### Crystals that contain germanium: band gaps

I calculated the band gaps of 11 crystals that contain germanium with PW91, using GPAW, and the table lists the results. Before these calculations I relaxed the crystal structures with a different method, PBE. Of the quantities listed, only the mean atomic mass is not a calculated value, because it is given by the formula.

```
crystal	band gap (eV)	mean atomic mass (u)
TiGeO4 (P-4m2)	1.89	30.7
NbSi2Ge2C (P3m1)	0.00	51.1
Pd2SiGe (Pmc2_1)	0.00	78.4
Si3GeO8 (Cmmm)	3.55	23.7
SiGe (zinc blende)	0.71	50.4
Pd2Pt2Si3Ge (Pm)	0.00	95.0
Mg3ZnGe2Sn2N8 (P1)	1.37	39.6
CoGe (P2_13)	0.00	65.8
SiGe (C2/c)	0.57	50.4
Zr2Fe3Ge (P6_3/mmc)	0.00	70.4
ZrHfSiGeO8 (I-4)	3.89	41.5
```

I compared the 3 crystals that contain oxygen with the remainder. Their mean band gap is 3.11 eV, that of the others 0.33 eV. A larger band gap mostly goes with a lower mean atomic mass in this table. The tendency does not hold for ZrHfSiGeO8 and TiGeO4: with 3.89 eV the band gap of ZrHfSiGeO8 is larger than the 1.89 eV of TiGeO4, while the mean atomic mass of ZrHfSiGeO8, 41.5 u, is higher than that of TiGeO4, 30.7 u.